Below are the surface energy, electron affinity, minimum direct gap and ionisation energy of 8 films that contain sulfur. They were calculated, not measured. The method was r2SCAN, and the program was GPAW 26.7.0.

\begin{tabular}{lrrrrrr}
\hline
crystal & crystal structure & film & surface energy (J/m²) & electron affinity (eV) & minimum direct gap (eV) & ionisation energy (eV) \\
\hline
Cd3SeS2(100) & Imm2 & 8.4 Å & 0.415 & 4.21 & 2.0 & 6.165 \\
ZnHgSeS(11-20) & R3m & 6.0 Å & 0.260 & 4.16 & 1.8 & 5.921 \\
CdHgS2(100) & Pmn2\_1 & 6.3 Å & 0.344 & 4.15 & 2.0 & 6.158 \\
TlS(101) & I4/mcm & 7.7 Å & 0.401 & 3.66 & 1.7 & 5.185 \\
MgCdSeS(11-20) & P3m1 & 6.2 Å & 0.478 & 3.45 & 2.8 & 6.215 \\
GaInTeS2(010) & Imm2 & 15.0 Å & 0.456 & 3.39 & 2.2 & 5.510 \\
PbSO3(010) & P2\_1/m & 10.8 Å & 0.400 & 2.86 & 3.4 & 6.290 \\
Rb2S(111) & antifluorite & 4.5 Å & 0.175 & 0.86 & 2.3 & 2.957 \\
\hline
\end{tabular}

PbSO3(010) has the largest minimum direct gap of the table, 3.4 eV. TlS(101) has the smallest, 1.7 eV. Crystals with a larger electron affinity mostly have a smaller minimum direct gap. Compare Cd3SeS2(100) with TlS(101). Cd3SeS2(100) has the larger electron affinity of the two, 4.21 eV against 3.66 eV. Its minimum direct gap is still larger, 2.0 eV against 1.7 eV. This pair is an exception.